Here we compare 15 point defects in crystals that contain nitrogen. For each one the table gives the maximum shift of a host atom, outward shift of the neighbours and defect formation energy. The values come from PET-MAD-S 1.6 calculations in UPET 0.3.1.

```
crystal     crystal structure                                             defect  max. shift of a host atom (Å)  mean outward shift of neighbours (Å)  defect formation energy (eV)
Hf3InN4                 Pm-3m                In-on-Hf antisite, cell of 64 atoms                            0.0                                  0.02                          4.42
YSc2In2N5                 R3m         N vacancy (next to 6 Sc), cell of 29 atoms                            0.1                                  0.12                          4.14
Ti8CN3                  P-4m2         Ti vacancy (site 1 of 4), cell of 23 atoms                            0.2                                  0.02                          3.76
Zr5C3N2                  R-3m                        N vacancy, cell of 39 atoms                            0.1                                  0.05                          3.52
Hf3ZnN                   Cmcm        Hf vacancy (14-fold site), cell of 29 atoms                            0.2                                  0.08                          3.18
TiNb3C2N2               P-6m2                        N vacancy, cell of 31 atoms                            0.1                                  0.03                          2.69
HfTiN2                   Cmmm         Ti vacancy (site 2 of 2), cell of 23 atoms                            0.1                                  0.09                          2.36
TaNbCN                   P3m1                  C-on-N antisite, cell of 36 atoms                            0.0                                  0.00                          2.31
Hf2CN                    R-3m                  C-on-N antisite, cell of 28 atoms                            0.0                                 -0.02                          1.60
Ti2NbN3                I4/mmm                       Nb vacancy, cell of 29 atoms                            0.1                                  0.00                          0.62
GaInAsN                  P3m1        As vacancy (next to 4 In), cell of 31 atoms                            0.4                                 -0.18                          0.14
Zr2HfTi2N5                 Cm  Ti-on-Zr antisite (site 2 of 2), cell of 30 atoms                            0.1                                 -0.05                          0.03
WMo3N4                  P-6m2                        W vacancy, cell of 31 atoms                            0.2                                  0.06                         -0.19
HfTi4N5                  R-3m                Ti-on-Hf antisite, cell of 40 atoms                            0.0                                 -0.04                         -0.25
In3AsN2                P6_3mc                       As vacancy, cell of 35 atoms                            0.4                                 -0.24                         -0.32
```

Crystals with a higher defect formation energy mostly have a larger outward shift of the neighbours as well. The Ti vacancy in HfTiN2 has a defect formation energy of 2.36 eV and an outward shift of the neighbours of 0.09 Å. The In-on-Hf antisite in Hf3InN4 has a higher defect formation energy, 4.42 eV. Its outward shift of the neighbours, 0.02 Å, is nonetheless smaller. This pair goes against the trend. Another exception comes from the C-on-N antisite in TaNbCN and the W vacancy in WMo3N4. The defect formation energy of the C-on-N antisite in TaNbCN is 2.31 eV, and that of the W vacancy in WMo3N4 is -0.19 eV. So the C-on-N antisite in TaNbCN has the higher defect formation energy. Still, its outward shift of the neighbours of 0.00 Å is smaller than the 0.06 Å of the W vacancy in WMo3N4. The defect formation energy of the In-on-Hf antisite in Hf3InN4 is 4.42 eV. This is the highest value here. The lowest value belongs to the As vacancy in In3AsN2, at -0.32 eV. The defects have no charge, and their energies assume exchange of atoms with the pure elements.